Crystals of space group P2/m that contain sulfur: lattice parameter b, density of states near the Fermi level and density

Here we list lattice parameter b, density of states near the Fermi level and density for 9 crystals of space group P2/m that contain sulfur. The calculations used LDA and were run in SIESTA. The mean atomic mass is not a calculated result. It follows from the formula.

| crystal | b (Å) | mean atomic mass (u) | DOS within 0.2 eV of the Fermi level (states/eV per atom) | density (g/cm³) |
|---|---|---|---|---|
| NbPtS4 | 3.468 | 69.37 | 0.61 | 6.3 |
| TiMoS4 | 3.213 | 45.34 | 0.53 | 4.3 |
| NbSnSe2S2 | 3.590 | 72.28 | 0.46 | 5.4 |
| VPtS4 | 3.375 | 62.38 | 0.43 | 6.2 |
| TaSnS4 | 3.488 | 71.32 | 0.40 | 5.8 |
| WMoS4 | 3.114 | 68.01 | 0.31 | 6.8 |
| PtSnTe2S2 | 3.915 | 105.52 | 0.30 | 7.4 |
| PdPtS4 | 3.548 | 71.62 | 0.25 | 7.4 |
| TiSnS4 | 3.502 | 49.14 | 0.20 | 4.1 |

The lattice parameter b is largest for PtSnTe2S2 and smallest for WMoS4. The values are 3.915 Å and 3.114 Å. Crystals with a higher mean atomic mass mostly have a larger lattice parameter b as well. There are exceptions. The trend does not hold for NbPtS4 and TiSnS4. Mean atomic mass: 69.37 u for NbPtS4, 49.14 u for TiSnS4. Lattice parameter b: 3.468 Å for NbPtS4, 3.502 Å for TiSnS4. So NbPtS4 has the higher mean atomic mass, but its lattice parameter b is smaller.